The following table gives calculated values for the Poisson's ratio, Young's modulus and longitudinal speed of sound of 9 crystals of space group Pmma. All values come from MACE-MPA-0 calculations performed in MACE 0.3.16.

```
crystal   Poisson's ratio  Young's modulus (GPa)  longitudinal speed of sound (km/s)
CaPbO2             0.2833                     61                                 3.4
HfTiGe2            0.3943                     82                                 4.4
NbAlO4             0.2674                     65                                 4.7
CoPt               0.3260                    239                                 4.7
Fe3Ni2Pt           0.3119                    208                                 5.2
HfNi2Si            0.3195                    189                                 5.2
MnFe3              0.2377                    202                                 5.4
FeCoNi2            0.2908                    240                                 6.1
AlMoN2             0.2991                    376                                 8.8
```

As a rule, those crystals whose longitudinal speed of sound is higher also have a Young's modulus that is higher. An exception is HfNi2Si compared with CoPt. Its longitudinal speed of sound is higher: 5.2 km/s versus 4.7 km/s. Its Young's modulus is lower: 189 GPa versus 239 GPa. Of all the entries, AlMoN2 shows the highest Young's modulus (376 GPa) and CaPbO2 the lowest (61 GPa).